# Calculated lattice parameter a and density of crystals with the fcc structure

This table brings together 16 crystals with the fcc structure and reports their lattice parameter a and density, which we compute with PBE+D3(BJ) in VASP.

```
crystal,a (Å),density (g/cm³)
K,6.52,0.9
Ca,5.44,1.7
Sb,4.70,7.8
Hf,4.43,13.6
Au,4.10,19.0
W,4.01,19.0
Al,3.98,2.8
Pt,3.93,21.4
Re,3.89,21.0
Pd,3.89,12.0
Zn,3.85,7.6
Ir,3.84,22.5
Rh,3.79,12.5
V,3.76,6.4
Ni,3.48,9.3
Be,3.09,2.0
```

Knowing the lattice parameter a of a crystal here tells little about its density. The density ranges from 0.9 g/cm³ for K to 22.5 g/cm³ for Ir.